We calculated the mean nearest-neighbour distance and layer spacing of 10 sheets that contain tellurium with PBE+D3(BJ), using VASP, and collect the results here.

| crystal | form | mean nearest-neighbour distance (Å) | layer spacing (Å) |
|---|---|---|---|
| Sb4Te5Se | 3 layers | 2.9981 | 9.951 |
| Bi2TeSe2 | turned 180°, Se over Te | 2.9433 | 9.881 |
| ScBiTe2S | 2 layers | 2.8663 | 9.835 |
| ScBiTeSe2 | 2 layers | 2.8336 | 9.709 |
| ZrTeSe | parallel, Se over Se | 2.7529 | 6.364 |
| TiTe2 | parallel, Te over a deeper Te | 2.7515 | 6.464 |
| HfTeSe | 4 layers | 2.7334 | 6.312 |
| Pt3Te2 | 3 layers | 2.6460 | 8.217 |
| Ga4Te2SeS | 2 layers | 2.4741 | 8.133 |
| Fe2TeSe | 3 layers | 2.4314 | 6.017 |

The mean nearest-neighbour distance spans from 2.4314 Å for Fe2TeSe to 2.9981 Å for Sb4Te5Se. Crystals with a larger layer spacing mostly have a larger mean nearest-neighbour distance as well, though the trend is not strict. One exception is Pt3Te2, with a layer spacing of 8.217 Å and a mean nearest-neighbour distance of 2.6460 Å, compared with ZrTeSe, with a layer spacing of 6.364 Å and a mean nearest-neighbour distance of 2.7529 Å. Its layer spacing is larger, but its mean nearest-neighbour distance is smaller.